## Computed defect formation energy, outward shift of the neighbours and maximum gap near the Fermi level for a set of point defects in crystals that contain scandium

For 8 point defects in crystals that contain scandium, the defect formation energy, outward shift of the neighbours and maximum gap near the Fermi level were calculated with PBE, using the unnamed code. The results are given in the table below.

```
crystal    crystal structure                                               defect  defect formation energy (eV)  mean outward shift of neighbours (Å)  max. gap near the Fermi level (eV)
Sc3AlN4               I4/mmm                  Sc-on-Al antisite, cell of 32 atoms                          -2.2                                 0.062                                0.24
Sr2ScVO6                I4/m                  Sc-on-Sr antisite, cell of 30 atoms                          -0.5                                -0.059                                1.54
YSc4InN6                  C2    In-on-Sc antisite (site 1 of 4), cell of 36 atoms                           4.6                                 0.064                                0.99
ScGaO3                    Cm  O vacancy (next to 1 Ga and 3 Sc), cell of 29 atoms                           5.5                                -0.035                                1.85
Sc2AlGaO6                 R3            O vacancy (site 2 of 2), cell of 39 atoms                           5.8                                 0.008                                2.16
Sc3GaO6                  R-3           Sc vacancy (site 2 of 2), cell of 39 atoms                          12.3                                 0.225                                3.85
ScGaIn2O6                 R3                         Sc vacancy, cell of 39 atoms                          13.1                                 0.205                                1.71
ScInO3                   R32                         Sc vacancy, cell of 39 atoms                          13.2                                 0.229                                2.69
```

The defect formation energy and the maximum gap near the Fermi level mostly move in the same direction. A crystal with a higher defect formation energy usually also has a larger maximum gap near the Fermi level. Compare the Sc vacancy in ScGaIn2O6 and the O vacancy in Sc2AlGaO6: the defect formation energy is higher for the Sc vacancy in ScGaIn2O6 (13.1 eV as opposed to 5.8 eV), yet the maximum gap near the Fermi level of the Sc vacancy in ScGaIn2O6 is smaller, at 1.71 eV against 2.16 eV. Of the crystals in the table, the Sc vacancy in Sc3GaO6 has the largest maximum gap near the Fermi level, at 3.85 eV, and the Sc-on-Al antisite in Sc3AlN4 has the smallest, at 0.24 eV.

Defect energies are for neutral defects, with atoms exchanged with the pure elements.